None of the values in this table are measured. The formation energy, volume per atom and density of these 12 crystals that contain antimony come from PET-OMAD-S calculations carried out in UPET. Unlike the other columns, the mean atomic mass needs no calculation, since the formula alone fixes it.

```
crystal,formation energy (eV/atom),volume per atom (Å³),density (g/cm³),mean atomic mass (u)
BaSrMg4Sb4 (C2/m),-0.7724,30.6,4.391,81
AlGaSbAs (I2_12_12_1),-0.2313,25.6,4.749,73
B2SbN (R3m),0.6245,11.8,5.525,39
Cu8SbAs3 (Amm2),0.0225,14.3,8.295,71
BaSrHgSb2 (P3m1),-0.7855,34.3,6.477,134
Mg3Sb2As2P2 (Cmm2),-0.0966,26.3,3.707,59
Al3Ga2Sb4As (Imm2),-0.1532,27.6,4.702,78
CdRuSbP (R3m),0.0606,22.4,6.780,92
GeBiSbS4 (I-4m2),-0.2335,23.0,5.480,76
CdAgSb (half-Heusler),0.0147,23.4,8.082,114
Au2SiSbP (Amm2),0.2119,21.1,9.030,115
AlIn2Sb2As (Imm2),-0.1283,30.4,5.235,96
```

The largest volume per atom in the table belongs to BaSrHgSb2, at 34.3 Å³, and the smallest to B2SbN, at 11.8 Å³. As a rule, the crystals with a larger volume per atom have a lower formation energy, though the rule is not strict. Mg3Sb2As2P2 and GeBiSbS4 run against this: Mg3Sb2As2P2 has the larger volume per atom (26.3 Å³ against 23.0 Å³), yet its formation energy is higher (−0.0966 eV/atom against −0.2335 eV/atom). Look also at AlIn2Sb2As and AlGaSbAs. The volume per atom is larger for AlIn2Sb2As, with 30.4 Å³ against 25.6 Å³ for AlGaSbAs. The formation energy of AlIn2Sb2As, however, is higher: −0.1283 eV/atom for AlIn2Sb2As against −0.2313 eV/atom for AlGaSbAs. Take BaSrMg4Sb4 and AlIn2Sb2As. Their volumes per atom are close, 30.6 Å³ and 30.4 Å³, while their formation energies are clearly apart, −0.7724 eV/atom and −0.1283 eV/atom.